## Calculated density of states near the Fermi level and formation energy for crystals of space group Pmmn

Calculations with PBE in SIESTA gave the density of states near the Fermi level and formation energy listed here. The table holds 9 crystals of space group Pmmn.

```
crystal  DOS within 0.2 eV of the Fermi level (states/eV per atom)  formation energy (eV/atom)
Hf2CN                                                         0.19                      -1.537
ScTiN2                                                        0.32                      -2.098
HfTiSi2                                                       0.46                      -0.502
Ni3Sb                                                         0.80                      -0.040
BSbN2                                                         0.29                       0.113
Au3Pd                                                         0.29                      -0.052
ZrHfSi2                                                       0.42                      -0.525
FeNi3                                                         0.88                      -0.085
CuAg2Sn                                                       0.29                       0.055
```

The density of states near the Fermi level ranges from 0.19 states/eV per atom for Hf2CN to 0.88 states/eV per atom for FeNi3. In this table, density of states near the Fermi level and formation energy show no clear relation. The mean density of states near the Fermi level is 0.27 states/eV per atom for the 3 crystals that contain nitrogen, and 0.52 states/eV per atom for the others.